For 13 crystals that contain caesium I have put together the minimum direct gaps below. None of these numbers are measured. They come from PBE0@PBE calculations run in GPAW 26.7.0. Before these calculations, the structures were relaxed with PBE, which is a different method from the one used for the values here. The mean atomic mass column did not need any calculation, since it comes straight from the chemical formula.

```
crystal       structure  minimum direct gap (eV)  mean atomic mass (u)
Cs2SnI6           Fm-3m                    1.698                127.33
Cs4HI2F            Cmmm                    4.836                100.68
Cs2BrCl            P4mm                    6.341                 95.29
Cs2O               R-3m                    3.045                 93.94
CsTlPb2F6            R3                    5.835                 86.57
CsCdIF2            Pmmm                    4.006                 82.04
Cs2Zn2Br3Cl3      P-6m2                    5.511                 74.26
Cs2InAgCl6        Fm-3m                    3.160                 70.12
Cs3Sb2Cl9          P321                    3.867                 68.66
Cs2RbF3          I4/mmm                    8.162                 68.05
Cs2NaYCl6         Fm-3m                    7.433                 59.04
Cs2NaInF6         Fm-3m                    8.287                 51.76
Cs2GeF6           Fm-3m                    9.090                 50.27
```

The minimum direct gap is largest for Cs2GeF6 (9.090 eV) and smallest for Cs2SnI6 (1.698 eV). As a rough guide, the crystals whose minimum direct gap is larger are mostly the ones whose mean atomic mass is lower. The tendency does not hold for Cs2BrCl and Cs2InAgCl6. Although Cs2BrCl has a larger minimum direct gap (6.341 eV against 3.160 eV), its mean atomic mass (95.29 u) is higher than that of Cs2InAgCl6 (70.12 u). If you separate out the 3 crystals that contain iodine, their mean minimum direct gap is 3.513 eV, compared with 6.073 eV for the rest.